### Computed density of states near the Fermi level and bulk modulus for crystals that contain carbon

Below are 14 crystals that contain carbon with their density of states near the Fermi level and bulk modulus, calculated with LDA using SIESTA 5.4.2. Mean atomic masses were taken from the formulas rather than calculated.

| crystal | DOS within 0.2 eV of the Fermi level (states/eV per atom) | bulk modulus (GPa) | mean atomic mass (u) |
|---|---|---|---|
| SnC (R-3m) | 0.1 | 111.0 | 65.4 |
| In2CN (R-3m) | 0.4 | 156.5 | 63.9 |
| ZrTaC2 (P4/mmm) | 0.3 | 303.6 | 74.0 |
| Zr3CN (R3c) | 0.8 | 206.8 | 59.9 |
| TaNb3C4 (Pm-3m) | 0.3 | 342.5 | 63.5 |
| Hf3AlC (Pm-3m) | 0.5 | 169.0 | 114.9 |
| Ge2Sn3C (I-4m2) | 0.1 | 69.7 | 85.6 |
| TaC (rock salt) | 0.3 | 365.8 | 96.5 |
| MoSiC2 (P-4m2) | 0.7 | 222.7 | 37.0 |
| TaNbC2 (P4/mmm) | 0.3 | 350.6 | 74.5 |
| MoC (zinc blende) | 0.6 | 265.4 | 54.0 |
| HfC (rock salt) | 0.1 | 269.3 | 95.3 |
| Ge2Pb3C (I-4m2) | 0.3 | 54.5 | 129.8 |
| TaC (zinc blende) | 0.4 | 252.4 | 96.5 |

TaC (rock salt) has the highest bulk modulus in the table, at 365.8 GPa. Ge2Pb3C has the lowest bulk modulus, at 54.5 GPa. In this set, the bulk modulus and the mean atomic mass seem to vary independently of each other. MoC and HfC have nearly the same bulk modulus (265.4 GPa and 269.3 GPa) but clearly different mean atomic mass (54.0 u and 95.3 u). Crystals that contain tantalum (5 of them) average 323.0 GPa in bulk modulus, against 169.4 GPa for the remainder.